This table gives calculated values of the elastic constant C33, elastic constant C44, Debye temperature and mean nearest-neighbour distance for 11 crystals of space group I4/mmm, with every calculation done in MACE at the MACE-MPA-0 level.

| crystal | C33 (GPa) | C44 (GPa) | elastic Debye temperature (K) | mean nearest-neighbour distance (Å) |
|---|---|---|---|---|
| HfTi2C3 | 561.26 | 171.2 | 734 | 2.15 |
| ZrTa2N3 | 461.90 | 77.7 | 449 | 2.21 |
| NbSi2 | 429.37 | 119.5 | 572 | 2.69 |
| Ta3NbRu4 | 370.62 | 45.1 | 297 | 2.73 |
| NiRh2 | 316.54 | 143.5 | 447 | 2.61 |
| Al3Fe2 | 228.61 | 136.5 | 619 | 2.44 |
| Sr3Rh2O7 | 219.08 | 47.0 | 413 | 2.15 |
| Au8Pt | 166.19 | 33.1 | 149 | 2.91 |
| Ti2GaCu | 145.85 | 89.6 | 367 | 2.77 |
| HfZn3 | 114.67 | 62.0 | 299 | 2.78 |
| Rb2PtH4 | 34.89 | 8.0 | 165 | 2.04 |

There is a tendency in the table for a higher elastic constant C33 to go together with a higher Debye temperature, even if not every crystal fits it. Ta3NbRu4 does not follow this trend, however: its elastic constant C33 is higher than that of Sr3Rh2O7 (370.62 GPa against 219.08 GPa), yet its Debye temperature, 297 K, is lower than the 413 K of Sr3Rh2O7. This is not the only exception, as the values for ZrTa2N3 and Al3Fe2 show too: at 461.90 GPa, the elastic constant C33 of ZrTa2N3 is higher than the 228.61 GPa of Al3Fe2, but the Debye temperature of ZrTa2N3, 449 K, is lower than the 619 K of Al3Fe2.